**Crystals of the WC type compared by elastic constant C33, elastic constant C12 and lattice parameter a**

Calculated values of elastic constant C33, elastic constant C12 and lattice parameter a for 6 crystals of the WC type are collected in the table. The calculations used LDA in VASP 6.6.1.

```
crystal  C33 (GPa)  C12 (GPa)   a (Å)
WP             562      149.3  3.2039
WC            1013      253.3  2.8911
WN             780      217.2  2.8347
RhW            605      304.7  2.7425
NiAg           297      156.7  2.6570
CoAg           271      167.8  2.6413
```

The elastic constant C33 and the lattice parameter a tend to rise together: a crystal whose elastic constant C33 is higher usually has a larger lattice parameter a. WN runs against this: its elastic constant C33 is higher than that of WP (780 GPa against 562 GPa), yet its lattice parameter a, 2.8347 Å, is smaller than the 3.2039 Å of WP.